Below are density, volume per atom and band gap for 10 crystals that contain phosphorus. The values were computed with LDA, using GPAW.

```
crystal            density (g/cm³)  volume per atom (Å³)  band gap (eV)
AlGa2BP4 (P-42m)               3.5                 17.61          1.031
GaBP2 (P-6m2)                  3.0                 19.93          0.681
GaAlP2 (Pmc2_1)                3.3                 20.09          1.284
Al2InP2N (P3m1)                3.7                 18.10          0.000
TaP (rock salt)               11.4                 15.48          0.000
Zn3BiAs2P (P-6m2)              5.5                 25.29          0.000
AlBP2 (P3m1)                   2.7                 15.48          0.272
In3As2P (I-4m2)                5.5                 26.36          0.000
B2AsP (Cm)                     4.3                 12.28          0.917
Zn2PBr (P-6m2)                 4.8                 20.73          0.000
```

Mean band gap: 0.999 eV for the 3 crystals that contain gallium, 0.170 eV for the rest. The table shows a tendency toward a smaller band gap in crystals with a higher density. AlGa2BP4 and AlBP2 depart from this. The density of AlGa2BP4 is higher (3.5 g/cm³ against 2.7 g/cm³), but its band gap is larger (1.031 eV against 0.272 eV).